The table lists the surface energy and electron affinity of 10 films with (010) faces. We calculate all values with PBE in GPAW 26.7.0.

| crystal | crystal structure | film | surface energy (J/m²) | electron affinity (eV) |
|---|---|---|---|---|
| ZnBi(010) | Pbca | 4.1 Å | 0.196 | 3.5 |
| Zn3Te2S(010) | Cm | 18.9 Å | 0.295 | 3.9 |
| Si2Ge2SnC(010) | Cm | 7.4 Å | 0.658 | 4.3 |
| Ge2SiN4(010) | P2_1/m | 4.6 Å | 2.226 | 5.6 |
| HfTiS4(010) | Pc | 12.4 Å | 0.737 | 5.2 |
| SnO2(010) | Pbcn | 8.7 Å | 1.308 | 6.3 |
| SnS(010) | Pnma | 4.0 Å | 0.224 | 3.9 |
| Ag2S(010) | Cmcm | 3.7 Å | 0.082 | 3.6 |
| AlGa3InAs5(010) | Cm | 6.2 Å | 0.598 | 4.6 |
| GaIn2Sb3(010) | Imm2 | 13.8 Å | 0.385 | 4.2 |

The electron affinity ranges from 3.5 eV for ZnBi(010) to 6.3 eV for SnO2(010). The electron affinity and the surface energy follow a common trend: where the electron affinity is larger, the surface energy is usually higher too. SnO2(010) and Ge2SiN4(010) illustrate a departure: the electron affinity is 6.3 eV for SnO2(010) and 5.6 eV for Ge2SiN4(010), but the surface energy of SnO2(010) (1.308 J/m²) is lower than that of Ge2SiN4(010) (2.226 J/m²).